We run MACE-MPA-0 calculations in MACE 0.3.16 on 17 crystals of space group P3m1 that contain nitrogen and collect their elastic constant C33, Young's modulus and maximum zone-centre phonon frequency without LO shift in the table below. A calculation like this does not settle whether all these crystals can be made. Some of them exist only on paper.

| crystal | C33 (GPa) | Young's modulus (GPa) | max. phonon at Γ, no LO shift (cm⁻¹) |
|---|---|---|---|
| ZrHfWN3 | 351.9 | 264.96 | 476.59 |
| AlIn2P2N | 145.5 | 89.39 | 495.58 |
| TiNb4VN6 | 349.6 | 264.19 | 519.57 |
| HfCr2WN4 | 474.4 | 286.21 | 535.65 |
| HfTaNb4N6 | 743.6 | 432.29 | 547.14 |
| ZrTiMo4N6 | 644.0 | 405.54 | 574.44 |
| TiVMo2N4 | 749.9 | 453.69 | 588.32 |
| Y3Sc2AlN6 | 383.2 | 287.89 | 614.94 |
| MgGeSbN | 92.1 | 63.00 | 622.26 |
| NbMo3C2N2 | 695.2 | 399.63 | 643.70 |
| TiVCN | 492.9 | 371.93 | 657.53 |
| Al2Ga2PN3 | 276.5 | 181.35 | 671.04 |
| AlIn5PN5 | 201.2 | 96.22 | 684.75 |
| Al3In3As2N4 | 188.2 | 101.99 | 693.26 |
| Al6AsP2N3 | 223.7 | 116.66 | 703.17 |
| CdGeN2 | 301.9 | 105.70 | 737.70 |
| HgSiAsN | 166.1 | 48.56 | 805.32 |

If we scan the elastic constant C33 column, TiVMo2N4 comes out on top and MgGeSbN ends up at the bottom. When the elastic constant C33 goes up, the Young's modulus mostly goes up with it. Compare HfCr2WN4 with Y3Sc2AlN6. With 474.4 GPa against 383.2 GPa, HfCr2WN4 has the higher elastic constant C33, yet its Young's modulus of 286.21 GPa comes out lower than the 287.89 GPa we find for Y3Sc2AlN6.